## Volume per atom and density of crystals that contain indium

For 12 crystals that contain indium, the volume per atom and density listed here come from calculations with PET-OMat-S, carried out in UPET 0.3.1. The mean atomic mass does not come from the calculations at all but simply from the composition in the formula.

```
crystal       structure  volume per atom (Å³)  density (g/cm³)  mean atomic mass (u)
AlInP2            P-6m2                  22.7            3.732                 50.94
Al4In3As4P3         R3m                  24.7            4.055                 60.36
Sc4InBAs6          P3m1                  24.9            4.201                 62.92
Al3InAg4Se8          C2                  26.2            4.994                 78.69
In2NiF4          I4/mmm                  17.1            5.045                 52.05
Al2InB3Sb5As         P1                  23.9            5.119                 73.74
In2HgTe4            I-4                  37.5            5.954                134.38
Y2Sc2In3N7         Imm2                  13.1            6.412                 50.73
Y2GaInN4           R-3m                  13.0            6.659                 52.30
InTe          CsCl type                  28.9            6.959                121.21
In5Ni3Sn3Sb        Amm2                  23.0            7.384                102.34
InAg               P3m1                  21.8            8.474                111.34
```

Broadly speaking, a higher mean atomic mass goes hand in hand with a larger volume per atom in this table. The trend does not always hold. InAg has a higher mean atomic mass than Al4In3As4P3 (111.34 u against 60.36 u), yet its volume per atom is smaller: 21.8 Å³ compared with 24.7 Å³. At one end of the range stands In2HgTe4, whose volume per atom of 37.5 Å³ is the largest here. At the other end is Y2GaInN4, with 13.0 Å³.